The workflow computed mean nearest-neighbour distance, density of states near the Fermi level and formation energy for 13 crystals of space group R-3m. It used LDA as the method and CP2K as the program. The results are collected in the following table.

```
crystal   mean nearest-neighbour distance (Å)  DOS within 0.2 eV of the Fermi level (states/eV per atom)  formation energy (eV/atom)
ZnPbTe2                                  2.93                                                       0.24                     −0.2375
CuBiSe2                                  2.70                                                       0.21                     −0.1478
ZnCu                                     2.55                                                       0.26                     −0.0798
Ga2PN                                    2.27                                                       0.28                      0.0044
Cd6SbAs3                                 2.73                                                       0.31                      0.1589
B2PN                                     1.90                                                       0.25                      0.7648
CdSnTe2                                  3.03                                                       0.29                     −0.2532
Ti2CO                                    2.09                                                       0.40                     −2.0410
In2PN                                    2.47                                                       0.28                      0.1308
LaNi2Si                                  2.47                                                       0.74                     −0.6327
SnP3                                     2.33                                                       0.23                     −0.0466
Mo4Se3                                   2.50                                                       0.60                      0.0943
Al2PN                                    2.20                                                       0.20                     −0.6508
```

The mean nearest-neighbour distance does not follow the density of states near the Fermi level in any clear way here. The density of states near the Fermi level ranges from 0.20 states/eV per atom for Al2PN to 0.74 states/eV per atom for LaNi2Si.